Computed Debye temperature, mean nearest-neighbour distance and formation energy for crystals of space group P1

We calculated the Debye temperature, mean nearest-neighbour distance and formation energy of 18 crystals of space group P1 using PET-OMat-S as implemented in UPET 0.3.1. The table below collects the values.

```
crystal         elastic Debye temperature (K)  mean nearest-neighbour distance (Å)  formation energy (eV/atom)
Zr2HfSi3N8                              532.4                                1.810                      -1.176
Mg4Si3GeN8                              806.1                                1.845                      -1.078
Mg4SiGe3N8                              688.5                                1.891                      -0.778
MgZn3Ge2Sn2N8                           507.9                                1.971                      -0.206
Mg3ZnGe2Sn2N8                           539.4                                1.982                      -0.407
Si3Ge2SnPb2C4                           299.8                                2.077                       0.631
ZnAg2HgAs2S6                            206.3                                2.364                      -0.219
MgAg2HgAs2S6                            201.2                                2.374                      -0.323
Ni2PtRuSi2Ge2                           359.5                                2.375                      -0.437
Zn3CdHg2S6                              241.0                                2.414                      -0.548
Al4Co2CuPt                              427.7                                2.431                      -0.564
Mg7Zn2CdSe4S6                           288.1                                2.462                      -1.147
ZnCdSn2As2P2                            269.8                                2.498                      -0.148
Al8AgAu4Pt3                             246.6                                2.555                      -0.574
MgZnCd2Se4                              215.9                                2.564                      -0.789
In12BiSb2As3P6                          230.6                                2.634                      -0.150
Li2AlGa2Ge                              295.9                                2.634                      -0.200
Hg4TeSeS2                               146.2                                2.644                      -0.136
```

The Debye temperature ranged from 146.2 K for Hg4TeSeS2 to 806.1 K for Mg4Si3GeN8. Where the mean nearest-neighbour distance was larger, the Debye temperature was usually lower. One exception was Li2AlGa2Ge compared with MgAg2HgAs2S6. Its mean nearest-neighbour distance was larger, at 2.634 Å versus 2.374 Å, but its Debye temperature, at 295.9 K, was higher than the 201.2 K of MgAg2HgAs2S6. Among the 5 crystals that contain nitrogen, the Debye temperature averaged 614.9 K, against 263.7 K among the rest.